## Calculated maximum atomic spin moment, degree of spin polarisation near the Fermi level and density of states near the Fermi level of crystals of space group P-6m2 that contain germanium

Listed: maximum atomic spin moment, degree of spin polarisation near the Fermi level and density of states near the Fermi level of 7 crystals of space group P-6m2 that contain germanium, computed with PBE in Quantum ESPRESSO. Prior to these calculations, all structures had been relaxed with PBEsol. The mean atomic mass is given by the chemical formula alone and was not calculated.

```
crystal	max. spin moment of an atom (μB)	degree of spin polarisation (%)	mean atomic mass (u)	DOS within 0.2 eV of the Fermi level (states/eV per atom)
MnGa2GeO6	3.37	19.8	36.3	0.126
Mn2CoPdGe2	2.87	17.5	70.1	0.735
Mn2CoCuGe2	2.61	15.5	62.9	0.691
Mn2CoNiGe2	2.60	18.0	62.1	0.741
Mn2FeCoGe2	2.32	1.9	61.7	0.728
Mn3Fe3GeSn	1.89	24.8	65.5	0.807
Ru4SiGe	0.50	27.5	84.2	1.276
```

A tendency is seen: as the density of states near the Fermi level rises, the maximum atomic spin moment mostly falls. Compare Mn2CoPdGe2 (density of states near the Fermi level 0.735 states/eV per atom, maximum atomic spin moment 2.87 μB) with Mn2CoCuGe2 (density of states near the Fermi level 0.691 states/eV per atom, maximum atomic spin moment 2.61 μB). Mn2CoPdGe2 has the higher density of states near the Fermi level, yet the larger maximum atomic spin moment.

These calculations do not establish that every crystal listed can be made. Some of them exist only on paper.